### Minimum optical phonon frequency and mean nearest-neighbour distance across crystals that contain silicon

The table lists minimum optical phonon frequency and mean nearest-neighbour distance for 10 crystals that contain silicon, calculated with r2SCAN in VASP 6.6.1.

| crystal | structure | min. optical phonon at Γ (cm⁻¹) | mean nearest-neighbour distance (Å) |
|---|---|---|---|
| Si2Ge | Imma | 109 | 2.3695 |
| SiSn2 | P3m1 | 39 | 2.6382 |
| NbSiP | P4/nmm | 107 | 2.5510 |
| Si5C3 | P-43m | 264 | 1.9895 |
| NiRuSi2 | P4/mmm | 124 | 2.4548 |
| Si3N4 | P6_3/m | 185 | 1.7313 |
| TiSi | P4/nmm | -107 | 2.6915 |
| Si9Sn | I-4 | 131 | 2.3772 |
| Si3Ge | Pmn2_1 | 103 | 2.3626 |
| Si7Sn3 | R3m | 48 | 2.4478 |

Crystals with a higher minimum optical phonon frequency mostly have a smaller mean nearest-neighbour distance. NiRuSi2 departs from this. Its minimum optical phonon frequency is higher than that of Si3Ge (124 cm⁻¹ against 103 cm⁻¹), yet its mean nearest-neighbour distance is larger (2.4548 Å against 2.3626 Å). Of the crystals listed, Si5C3 has the highest minimum optical phonon frequency (264 cm⁻¹) and TiSi the lowest minimum optical phonon frequency (-107 cm⁻¹). The phonon frequencies below include negative values for imaginary modes. These indicate that the structure is not stable in this form.